Computed volume per atom and density, crystals of space group P-43m

Here we list 10 crystals of space group P-43m together with their volume per atom and density. The values are results of PBE calculations that we run in VASP. The column for mean atomic mass comes from the formula alone.

| crystal | volume per atom (Å³) | density (g/cm³) | mean atomic mass (u) |
|---|---|---|---|
| SiF7 | 19.8 | 1.7 | 20 |
| RuH4Cl | 12.5 | 3.1 | 23 |
| Si7C | 17.5 | 2.5 | 26 |
| Si7P | 19.9 | 2.4 | 28 |
| SeS4 | 27.5 | 2.5 | 41 |
| Na4Os | 33.4 | 2.8 | 56 |
| In3SbO4 | 32.7 | 3.4 | 66 |
| BiS4 | 23.5 | 4.8 | 67 |
| SiTe7 | 42.1 | 4.5 | 115 |
| BiTe4 | 36.6 | 6.5 | 144 |

In most cases, a higher mean atomic mass goes together with a larger volume per atom. One departure is seen for BiS4, whose mean atomic mass of 67 u is higher than the 56 u of Na4Os, while its volume per atom of 23.5 Å³ is smaller than the 33.4 Å³ of Na4Os. For volume per atom, the values run between 12.5 Å³ for RuH4Cl and 42.1 Å³ for SiTe7. Volumes from PBE tend to come out slightly larger than measured ones, which makes the densities slightly too low.